The mean nearest-neighbour distance and density of states near the Fermi level of crystals that contain platinum as calculated

The table below lists the mean nearest-neighbour distance and density of states near the Fermi level of 11 crystals that contain platinum, as I calculated them with PBEsol in Quantum ESPRESSO 7.5. The mean atomic mass is listed for reference and follows from the formula alone.

```
crystal                mean atomic mass (u)  mean nearest-neighbour distance (Å)  DOS within 0.2 eV of the Fermi level (states/eV per atom)
Pd3PtSi2Ge2 (Pm)                       89.5                                2.450                                                        0.3
Pt6Si2Ge (P-62m)                      144.4                                2.428                                                        0.2
Al2NiCuPt (P3m1)                       74.3                                2.441                                                        0.4
Co3PdPt2 (P4/mmm)                     112.2                                2.616                                                        1.1
Zr2ZnPt (P4mm)                        110.7                                2.783                                                        0.6
Pt2Si (P6_3/mmc)                      139.4                                2.495                                                        0.4
PtIrSi2 (Pmn2_1)                      110.9                                2.400                                                        0.1
PdPtTe2 (R3m)                         139.2                                2.615                                                        0.5
TiPtGe2 (Pmn2_1)                       97.1                                2.559                                                        0.4
MnPtSi (half-Heusler)                  92.7                                2.485                                                        0.4
TiPtIr2Si4 (Pm)                        92.5                                2.411                                                        0.5
```

Of the crystals listed, Zr2ZnPt has the largest mean nearest-neighbour distance (2.783 Å) and PtIrSi2 the smallest mean nearest-neighbour distance (2.400 Å). In most pairs of crystals, the one with the larger mean nearest-neighbour distance also has the higher density of states near the Fermi level. The tendency does not hold for Pd3PtSi2Ge2 and TiPtIr2Si4. The mean nearest-neighbour distance of Pd3PtSi2Ge2 is larger (2.450 Å against 2.411 Å), but its density of states near the Fermi level (0.3 states/eV per atom) is lower than that of TiPtIr2Si4 (0.5 states/eV per atom).